**Calculated band gaps of crystals with the spinel structure**

In this section we turn to 10 crystals with the spinel structure, whose band gaps were calculated with HSE06 using VASP 6.6.1 and are set out in the table below. It should be said that the structures were not relaxed in these calculations but had been relaxed beforehand with PBEsol. The column of mean atomic masses is derived from the formulae and does not depend on the calculations.

| crystal | mean atomic mass (u) | band gap (eV) |
|---|---|---|
| ZnRh2O4 | 47.9 | 3.006 |
| Al2CuSe4 | 61.9 | 0.000 |
| ZnAl2S4 | 35.4 | 3.431 |
| ZnIn2O4 | 51.3 | 2.927 |
| MgAl2Se4 | 56.3 | 2.615 |
| Zn2GeO4 | 38.2 | 3.366 |
| ZnIn2S4 | 60.5 | 2.486 |
| ZnGa2S4 | 47.6 | 2.295 |
| MgGa2O4 | 32.5 | 5.063 |
| MgSc2Se4 | 61.4 | 2.029 |

A tendency can be seen between the two properties, in that a higher mean atomic mass usually comes with a smaller band gap. Compare ZnIn2O4 and ZnGa2S4. Although the mean atomic mass of ZnIn2O4 is higher (51.3 u against 47.6 u), its band gap (2.927 eV) is larger than the 2.295 eV of ZnGa2S4.